Point defects in crystals that contain oxygen: maximum atomic spin moment and gap between filled and empty levels

For this exercise I calculated the maximum atomic spin moment and gap between filled and empty levels of 11 point defects in crystals that contain oxygen with PBEsol, running SIESTA 5.4.2, and collected the results in the table below. For the structures themselves I relied on a prior relaxation with HSE06.

| crystal | crystal structure | defect | max. spin moment of an atom (μB) | gap between filled and empty levels (eV) |
|---|---|---|---|---|
| BaLa2PdO5 | P4/mbm | Cl-doped, cell of 36 atoms | 0.57 | 0.57 |
| La2MgHfO6 | P2_1/c | 4.17% N | 0.64 | 0.43 |
| MgMoO4 | C2/m | P-doped, cell of 48 atoms | 0.61 | 0.38 |
| Na3InP2O8 | C2/m | Ge-doped, cell of 56 atoms | 0.64 | 0.27 |
| Ba2LaTaO6 | R-3 | N-doped, cell of 30 atoms | 0.79 | 0.26 |
| HfO2 | P4_2/nmc | Bi-doped, cell of 48 atoms | 0.17 | 0.16 |
| Ta2O5 | C2/c | In-doped, cell of 28 atoms | 0.75 | 0.16 |
| ZrO2 | P2_1/c | Mg-doped, cell of 24 atoms | 0.68 | 0.14 |
| NbGaO4 | C2/m | 25% Zn | 0.50 | 0.12 |
| AlWO4 | C2/m | Br-doped, cell of 36 atoms | 0.27 | 0.06 |
| Ba2LaRuO6 | R-3 | Se-doped, cell of 30 atoms | 1.85 | 0.00 |

The largest gap between filled and empty levels in the table belongs to Cl-doped BaLa2PdO5 (0.57 eV), the smallest to Se-doped Ba2LaRuO6 (0.00 eV). Sorting the table by gap between filled and empty levels does not bring the maximum atomic spin moment values into any recognizable order.